### Formation energy and maximum atomic spin moment of crystals of space group P4/mmm

We used CP2K with PBE to calculate the formation energy and maximum atomic spin moment of 9 crystals of space group P4/mmm. The table shows what came out. Calculations like these do not tell us whether all of these crystals can actually be made, and some of them exist only on paper.

| crystal | formation energy (eV/atom) | max. spin moment of an atom (μB) |
|---|---|---|
| TaCrN2 | -0.84 | 2.99 |
| FeCoNiPt | -0.13 | 3.06 |
| MnFe3 | 0.07 | 2.18 |
| CrWO6 | -1.66 | 0.00 |
| Sr2NbVO6 | -2.81 | 1.86 |
| Al3Ni12Hg | -0.25 | 0.33 |
| Ba2NbCoO6 | -2.39 | 2.60 |
| LiAl3Ni12 | -0.30 | 0.54 |
| SrCo2AsP | -0.67 | 0.44 |

Looking at the maximum atomic spin moment, the two ends are FeCoNiPt (3.06 μB) and CrWO6 (0.00 μB). For these crystals, the formation energy does not follow the maximum atomic spin moment in any obvious way.